The table below lists density of states near the Fermi level and defect formation energy for 14 titanium vacancies. All values were calculated with PBE in Quantum ESPRESSO.

| crystal | crystal structure | defect | DOS within 0.4 eV of the Fermi level (states/eV per atom) | defect formation energy (eV) |
|---|---|---|---|---|
| Ti4C3N | R-3m | Ti vacancy (next to 3 C and 3 N), cell of 31 atoms | 0.2 | 6.726 |
| Ti2TaNbC4 | P2/m | Ti vacancy (site 2 of 2), cell of 31 atoms | 0.3 | 6.365 |
| ZrTiC2 | R-3m | Ti vacancy, cell of 27 atoms | 0.3 | 8.817 |
| Ti3Al2Mo3C4 | P3m1 | Ti vacancy (site 2 of 3), cell of 47 atoms | 0.4 | 3.650 |
| Ti2SnC | P6_3/mmc | Ti vacancy, cell of 31 atoms | 0.4 | 3.773 |
| ZrTiSi2 | Pmn2_1 | Ti vacancy, cell of 31 atoms | 0.5 | 3.155 |
| Ti4AlInN2 | P-6m2 | Ti vacancy (site 1 of 2), cell of 31 atoms | 0.5 | 3.361 |
| TiWN | P3m1 | Ti vacancy, cell of 26 atoms | 0.5 | 3.187 |
| TiSi | Pnma | Ti vacancy, cell of 31 atoms | 0.5 | 1.712 |
| TiAl2 | Cmmm | Ti vacancy, cell of 35 atoms | 0.5 | 2.086 |
| ZrTiAl2Sb2 | F222 | Ti vacancy, cell of 35 atoms | 0.5 | 2.309 |
| Ti4H5 | P-42m | Ti vacancy, cell of 35 atoms | 0.5 | 1.564 |
| TiAl5CoMo | P4/mmm | Ti vacancy, cell of 31 atoms | 0.7 | 2.192 |
| Ti2Ag | I4/mmm | Ti vacancy, cell of 26 atoms | 0.9 | 2.278 |

Crystals with a higher density of states near the Fermi level mostly have a lower defect formation energy. The trend fails for the Ti vacancy in Ti2Ag and the Ti vacancy in Ti4H5. Of the two, the Ti vacancy in Ti2Ag has the higher density of states near the Fermi level, at 0.9 states/eV per atom against 0.5 states/eV per atom. Yet its defect formation energy of 2.278 eV is higher than the 1.564 eV of the Ti vacancy in Ti4H5. The defect formation energy ranges from 1.564 eV for the Ti vacancy in Ti4H5 to 8.817 eV for the Ti vacancy in ZrTiC2.

Each defect is neutral. Its energy counts atoms as exchanged with the pure elements.